For 10 crystals that contain tellurium, the densities of states near the Fermi level listed here come from calculations with PBE, carried out in ABINIT 10.8.3. These calculations started from structures already relaxed with PBEsol. Unlike the other columns, the mean atomic mass needs no calculation of this kind, since it comes straight from the formula.

| crystal | mean atomic mass (u) | DOS within 0.2 eV of the Fermi level (states/eV per atom) |
|---|---|---|
| FeTe2 (Pnnm) | 103.7 | 0.106 |
| ZnFeTe2 (P-3m1) | 94.1 | 0.325 |
| PtSnTe4 (P2/m) | 137.4 | 0.370 |
| MnFeTe2 (P-3m1) | 91.5 | 0.554 |
| AuSbTe2 (R3m) | 143.5 | 0.568 |
| ZnCoTe2 (R-3m) | 94.9 | 0.652 |
| Sc6VTe2 (P-62m) | 64.0 | 0.727 |
| Sc4Te2Se (R-3m) | 73.4 | 0.987 |
| Sc6NiTe2 (P-62m) | 64.8 | 1.264 |
| CrFeTe2 (P-3m1) | 90.8 | 1.889 |

At one end of the range stands CrFeTe2, whose density of states near the Fermi level of 1.889 states/eV per atom is the highest here. At the other end is FeTe2, with 0.106 states/eV per atom. As a rule, crystals with a higher mean atomic mass here have a lower density of states near the Fermi level, though the pattern is not without exceptions. AuSbTe2 and ZnFeTe2 go against the tendency: AuSbTe2 has the higher mean atomic mass of the two (143.5 u against 94.1 u), while its density of states near the Fermi level is higher (0.568 states/eV per atom against 0.325 states/eV per atom).